## Crystals that contain strontium: volume per atom and density

This section collects volume per atom and density for 15 crystals that contain strontium. All values are my own PBE results from the unnamed code.

| crystal | volume per atom (Å³) | density (g/cm³) |
|---|---|---|
| KSr (wurtzite) | 64.4 | 1.63 |
| SrBe (WC type) | 31.1 | 2.58 |
| Sr2MgAl3 (P6/mmm) | 30.6 | 2.54 |
| Sr3Cl4 (Pm-3m) | 30.4 | 3.16 |
| Sr3SbN (Pm-3m) | 28.2 | 4.69 |
| Sr2Pd2Ge (I4/mmm) | 27.2 | 5.63 |
| SrScS2 (Pmmn) | 23.6 | 3.47 |
| SrMo (P4/mmm) | 23.0 | 6.62 |
| SrW (R-3m) | 22.8 | 9.90 |
| SrCo2 (P6/mmm) | 20.5 | 5.55 |
| SrAl3O2 (P6mm) | 19.7 | 2.81 |
| SrRe3 (P-62m) | 18.7 | 14.32 |
| SrO (R3m) | 17.5 | 4.92 |
| SrWN2 (R-3m) | 15.3 | 8.13 |
| SrWN2 (P-3m1) | 13.1 | 9.51 |

As a rule, a higher density goes with a smaller volume per atom here, with some exceptions. Sr2Pd2Ge goes against this. Its density is higher than that of SrAl3O2 (5.63 g/cm³ against 2.81 g/cm³), yet its volume per atom is larger (27.2 Å³ against 19.7 Å³). Although the atoms of Sr2Pd2Ge take up more room than those of SrAl3O2, Sr2Pd2Ge has the higher density. This follows from the mean atomic mass, which is 92.1 u for Sr2Pd2Ge and 33.4 u for SrAl3O2. The larger mass outweighs the larger volume. Among the 3 entries that contain tungsten, the volume per atom averages 17.1 Å³. The remaining crystals average 27.9 Å³. The volume per atom is largest for KSr and smallest for SrWN2 (P-3m1). The densities are likely slightly too low, since PBE usually gives volumes slightly larger than measured.